**Crystals that contain tungsten: density, volume per atom and formation energy**

We calculated the density, volume per atom and formation energy for 6 crystals that contain tungsten with PBE+D3(BJ) in VASP 6.6.1, and the results are listed below.

| crystal | density (g/cm³) | volume per atom (Å³) | formation energy (eV/atom) |
|---|---|---|---|
| ZrW2MoS8 (P-6m2) | 6.140 | 18.29 | -1.0254 |
| ZrWTeS3 (P-6m2) | 6.746 | 20.46 | -0.9100 |
| W3MoS8 (Pm) | 7.072 | 17.69 | -0.7776 |
| WMoTeS3 (P-6m2) | 7.385 | 18.87 | -0.7375 |
| Ta2W2Se7S (P3m1) | 8.959 | 20.30 | -0.7156 |
| In2W2GeP (Amm2) | 10.220 | 18.98 | 0.0789 |

The density runs from 6.140 g/cm³ for ZrW2MoS8 up to 10.220 g/cm³ for In2W2GeP. Sorting by density and sorting by formation energy give the same order of crystals, with no exception. On average, the density is 6.866 g/cm³ for the 3 crystals that contain molybdenum and 8.642 g/cm³ for the remaining ones.